Mean nearest-neighbour distance and band gap across a set of films that contain gallium

For 10 films that contain gallium, the table gives mean nearest-neighbour distance and band gap as calculated with r2SCAN in the unnamed code.

```
crystal	crystal structure	film	mean nearest-neighbour distance (Å)	band gap (eV)
Sr5Al3Ga2Ge5(11-20)	–	11 Å, Ga at the surface	2.7665	0.00
CaGa2(10-10)	P6_3/mmc	11.5 Å	2.8089	0.00
Ga2In2SbAsN2(11-20)	–	7 Å, Sb at the surface	2.1738	0.25
GaInAg2Se4(100)	I-4	12.0 Å	2.4576	0.76
GaAgBrN(11-20)	R3m	5.0 Å	2.0840	0.87
Ga3As2P(100)	I-4m2	10.0 Å	2.3908	1.08
GaInS3(11-20)	R3c	9.5 Å	2.3149	1.50
InGaZnO4(11-20)	R3m	8.4 Å	1.9403	1.89
SrAlGaSe4(101)	P4/nbm	7.2 Å	2.4371	2.45
ScZnGaO4(11-20)	R3m	8.2 Å	1.9266	3.07
```

Crystals with a larger mean nearest-neighbour distance mostly have a smaller band gap, though not without exceptions. Against the trend, the band gap of SrAlGaSe4(101) (2.45 eV) is larger than that of GaAgBrN(11-20) (0.87 eV), even though the mean nearest-neighbour distance of SrAlGaSe4(101) is larger, 2.4371 Å against 2.0840 Å. Likewise, Ga3As2P(100) has a larger mean nearest-neighbour distance than Ga2In2SbAsN2(11-20) (2.3908 Å vs. 2.1738 Å), and still the band gap of Ga3As2P(100), 1.08 eV, is larger than that of Ga2In2SbAsN2(11-20), 0.25 eV. CaGa2(10-10) shows the largest mean nearest-neighbour distance here (2.8089 Å), ScZnGaO4(11-20) the smallest (1.9266 Å).